### Band gap, density and mean nearest-neighbour distance across crystals that contain sulfur

We calculate the band gap, density and mean nearest-neighbour distance of 12 crystals that contain sulfur with LDA, running CP2K, and collect the results in this table. The mean atomic mass does not come from the calculations. It follows directly from the formula.

```
crystal        structure  band gap (eV)  mean atomic mass (u)  density (g/cm³)  mean nearest-neighbour distance (Å)
TlBiS2              R-3m           0.00                   119             7.80                               2.8860
SnPb2S3             Immm           0.00                   105             7.26                               2.8654
Cd4TeSeS2           P4mm           0.00                    90             6.74                               2.6614
Sn5Te2Se2S          Imm2           0.00                   104             6.33                               2.9049
SbSI                Pnma           1.42                    94             5.54                               2.7052
Fe2S3               R-3c           0.00                    42             5.36                               2.1951
Sn3SO6              Cmcm           2.34                    48             4.95                               1.8355
Cs2CdS2O6           R-3m           3.29                    49             4.87                               1.8913
Ti2SeS3               Cm           0.00                    45             4.12                               2.4071
Mg2Zn2TeS3          Amm2           0.84                    50             3.69                               2.3941
Al2Si2TeS           P2/m           0.84                    45             3.18                               2.3697
Na2S        antifluorite           2.42                    26             1.98                               2.7702
```

The table's highest density belongs to TlBiS2 (7.80 g/cm³), its lowest to Na2S (1.98 g/cm³). The density and the mean atomic mass tend to rise together: a higher density usually comes with a higher mean atomic mass. Fe2S3 and Mg2Zn2TeS3 run against this tendency: Fe2S3 has the higher density (5.36 g/cm³ against 3.69 g/cm³), yet its mean atomic mass is lower (42 u against 50 u). Mg2Zn2TeS3 is less dense than Fe2S3 despite its heavier atoms. The reason is the volume per atom, 22.7 Å³ for Mg2Zn2TeS3 against 12.9 Å³ for Fe2S3. These results describe crystals that may or may not be made in practice, and some of them exist only on paper.